Values of band gaps in a set of crystals of space group Pm

The table lists the band gaps of 8 crystals of space group Pm, calculated with PBE+SOC in SIESTA 5.4.2. Crystal structures were taken from earlier PBE relaxations. Unlike the calculated columns, the mean atomic mass comes from the formula.

```
crystal    mean atomic mass (u)  band gap (eV)
Ag2PdSn                  110.22           0.00
In4Te2SeS                103.19           0.67
Ga4Te2SeS                 80.64           0.76
Al4Te2SeS                 59.27           1.41
Al2GaInN4                 36.82           1.67
Na2SbH2Cl                 34.20           0.60
GaBPN                     31.38           0.00
AlBPN                     20.69           0.00
```

In the series Al4Te2SeS 1.41 eV, Ga4Te2SeS 0.76 eV, In4Te2SeS 0.67 eV, one element moves down its group, and the band gap decreases with every step. The table shows no clear relation between band gap and mean atomic mass. A mean band gap of 1.03 eV holds for the 3 crystals that contain aluminium, compared with 0.41 eV for the remaining ones.